Results: volume per atom and density of crystals that contain caesium

In the table, 13 crystals that contain caesium are listed together with their volume per atom and density, obtained from PBE calculations performed in VASP 6.6.1.

```
crystal    structure  volume per atom (Å³)  density (g/cm³)
CsH        rock salt                  33.6              3.3
CsSc            Pmma                  55.9              2.6
Cs4In          I-43m                  90.3              2.4
CsCuS2          C2/c                  27.6              3.9
CsSb2         P4/nmm                  45.2              4.6
CsAg2         P4/nmm                  33.1              5.8
CsTa          P4/mmm                  31.6              8.2
CsSm3       P6_3/mmc                  39.0              6.2
Cs3Cu         I4/mmm                  66.2              2.9
CsO2          I4/mmm                  24.6              3.7
CsBi2H4       P4/mmm                  19.8              6.6
Cs2Cu    cubic Laves                  70.3              2.6
Cs3Pr          Im-3m                  75.4              3.0
```

- Of the crystals listed, Cs4In has the largest volume per atom, 90.3 Å³, and CsBi2H4 has the smallest volume per atom, 19.8 Å³.
- The volumes per atom roughly run against the densities, with the smaller volumes per atom found mostly among the crystals of higher density.
- Compare CsSm3 and CsO2: the density is higher for CsSm3 (6.2 g/cm³ against 3.7 g/cm³), whereas the volume per atom of CsSm3 is larger (39.0 Å³ against 24.6 Å³). This does not follow the tendency.
- The mean atomic mass is 146.00 u for CsSm3 and 54.97 u for CsO2. This difference accounts for the greater density of CsSm3, even though its volume per atom is larger.